A comparison of minimum optical phonon frequency, formation energy and maximum zone-centre phonon frequency without LO shift across crystals of four elements

The following table lists 16 crystals of four elements together with their minimum optical phonon frequency, formation energy and maximum zone-centre phonon frequency without LO shift, values that were obtained from PBE calculations carried out in the unnamed code. The column of mean atomic masses stands apart from the rest, as these values follow from the formula rather than from the calculations.

```
crystal,min. optical phonon at Γ (cm⁻¹),formation energy (eV/atom),"max. phonon at Γ, no LO shift (cm⁻¹)",mean atomic mass (u)
Sc2AlBiO6 (R3),107.8,-2.6932,630,42.19
Li2TaNbS6 (R3),63.8,-0.9609,442,48.01
Na2CaIN (P4/mmm),61.4,-0.6148,296,45.39
SrCdPF (P4/nmm),52.2,-1.8135,294,62.50
Zn3Be2Te3Se2 (R3m),34.4,-0.4921,521,75.49
ZnPbTeSe (P3m1),22.1,-0.3855,188,119.79
LaYAl2O6 (Imm2),17.9,-3.2610,722,37.78
ScGaAu2Se4 (P-3m1),12.6,-0.6575,287,103.06
SrHf2PbO6 (Amm2),-36.1,-2.8981,738,74.78
NaSc2CuTe4 (P4/mmm),-55.1,-0.7722,239,85.86
GaInTeSe (P4/mmm),-81.2,-0.2824,153,97.78
Cs2Pb2I3Cl3 (P-4m2),-84.6,-1.3101,193,116.73
SrZr2PbO6 (I-42m),-91.0,-2.8677,766,57.33
Ba2ScTaO6 (P4/mmm),-113.7,-3.1345,719,59.66
La2Al3BiO9 (P-3m1),-115.2,-2.8406,755,47.45
KTi2AlO6 (P4/mmm),-335.4,-2.2707,902,25.78
```

The maximum zone-centre phonon frequency without LO shift and the formation energy tend to run in opposite directions here: a higher maximum zone-centre phonon frequency without LO shift usually goes together with a lower formation energy. An exception can be seen in Zn3Be2Te3Se2 compared with Cs2Pb2I3Cl3, since Zn3Be2Te3Se2 has a higher maximum zone-centre phonon frequency without LO shift (521 cm⁻¹ as opposed to 193 cm⁻¹) but a higher formation energy (-0.4921 eV/atom as opposed to -1.3101 eV/atom).

The mean maximum zone-centre phonon frequency without LO shift is 747 cm⁻¹ among the 7 crystals that contain oxygen and 290 cm⁻¹ among those that do not. Na2CaIN and SrCdPF have nearly the same maximum zone-centre phonon frequency without LO shift, 296 cm⁻¹ and 294 cm⁻¹, yet their values of formation energy differ clearly, at -0.6148 eV/atom and -1.8135 eV/atom.

The phonon frequencies listed in the table follow the usual convention, by which an imaginary frequency is given as a negative number, and the presence of such a mode means that the structure is unstable in this form.